Calculated maximum zone-centre phonon frequency without LO shift, mean nearest-neighbour distance, effective hole mass and elastic constant C33 for crystals of space group P6_3mc that contain selenium

Below are the maximum zone-centre phonon frequency without LO shift, mean nearest-neighbour distance, effective hole mass and elastic constant C33 for 8 crystals of space group P6_3mc that contain selenium. All values come from PBE+D3(BJ) calculations that I ran in VASP 6.6.1.

```json
[
  {"crystal": "In2SeS", "max. phonon at Γ, no LO shift (cm⁻¹)": 269.99, "mean nearest-neighbour distance (Å)": 2.60, "hole mass (mₑ)": 0.20, "C33 (GPa)": 37.15},
  {"crystal": "GaInSe2", "max. phonon at Γ, no LO shift (cm⁻¹)": 265.64, "mean nearest-neighbour distance (Å)": 2.57, "hole mass (mₑ)": 0.14, "C33 (GPa)": 38.26},
  {"crystal": "Ga2TeSe", "max. phonon at Γ, no LO shift (cm⁻¹)": 288.17, "mean nearest-neighbour distance (Å)": 2.51, "hole mass (mₑ)": 0.15, "C33 (GPa)": 37.55},
  {"crystal": "GaSe", "max. phonon at Γ, no LO shift (cm⁻¹)": 304.49, "mean nearest-neighbour distance (Å)": 2.46, "hole mass (mₑ)": 0.21, "C33 (GPa)": 38.96},
  {"crystal": "WSeS", "max. phonon at Γ, no LO shift (cm⁻¹)": 416.24, "mean nearest-neighbour distance (Å)": 2.45, "hole mass (mₑ)": 0.71, "C33 (GPa)": 69.71},
  {"crystal": "MoSeS", "max. phonon at Γ, no LO shift (cm⁻¹)": 437.41, "mean nearest-neighbour distance (Å)": 2.44, "hole mass (mₑ)": 0.79, "C33 (GPa)": 68.02},
  {"crystal": "Ga2SeS", "max. phonon at Γ, no LO shift (cm⁻¹)": 334.74, "mean nearest-neighbour distance (Å)": 2.41, "hole mass (mₑ)": 0.32, "C33 (GPa)": 38.33},
  {"crystal": "Al2SeS", "max. phonon at Γ, no LO shift (cm⁻¹)": 478.84, "mean nearest-neighbour distance (Å)": 2.38, "hole mass (mₑ)": 0.52, "C33 (GPa)": 37.84}
]
```

I find the highest elastic constant C33 for WSeS, 69.71 GPa, and the lowest elastic constant C33 for In2SeS, 37.15 GPa. Crystals with a higher elastic constant C33 tend to have a larger effective hole mass as well, though not in every case. One exception is GaInSe2: its elastic constant C33 is higher than that of In2SeS (38.26 GPa against 37.15 GPa), yet its effective hole mass is smaller (0.14 mₑ against 0.20 mₑ). GaSe and Al2SeS do not follow the tendency either. With 38.96 GPa against 37.84 GPa, GaSe has the higher elastic constant C33, but its effective hole mass is smaller, at 0.21 mₑ compared with 0.52 mₑ for Al2SeS.